Calculated minimum optical phonon frequency, maximum zone-centre phonon frequency without LO shift and elastic constant C44 of crystals that contain molybdenum

The table below gives calculated values of the minimum optical phonon frequency, maximum zone-centre phonon frequency without LO shift and elastic constant C44 for 8 crystals that contain molybdenum. All calculations used rev-vdW-DF2 as implemented in CP2K 2026.2.

```
crystal            min. optical phonon at Γ (cm⁻¹)  max. phonon at Γ, no LO shift (cm⁻¹)  C44 (GPa)
MoSnTe4 (P3m1)                                  17                                 213.9        7.4
TaW2Mo (F-43m)                                 170                                 227.8      109.6
MoSeS (P3m1)                                   147                                 370.5       14.5
NbMoSe3S (P3m1)                                 23                                 376.2        9.7
TaMoSe2S2 (P-6m2)                               16                                 391.2       11.4
HfMoS4 (P-6m2)                                  24                                 424.6        9.1
MoSeS (P-3m1)                                   27                                 429.1       14.6
TaMoS4 (P-6m2)                                  24                                 445.9       12.4
```

A higher elastic constant C44 is, for most entries, accompanied by a higher minimum optical phonon frequency. Exceptions do occur. TaMoSe2S2 has a higher elastic constant C44 than HfMoS4 (11.4 GPa against 9.1 GPa), yet its minimum optical phonon frequency is lower (16 cm⁻¹ against 24 cm⁻¹). Similar elastic constants C44 do not guarantee similar minimum optical phonon frequencies: MoSeS (P3m1) and MoSeS (P-3m1) have elastic constants C44 of 14.5 GPa and 14.6 GPa but minimum optical phonon frequencies of 147 cm⁻¹ and 27 cm⁻¹.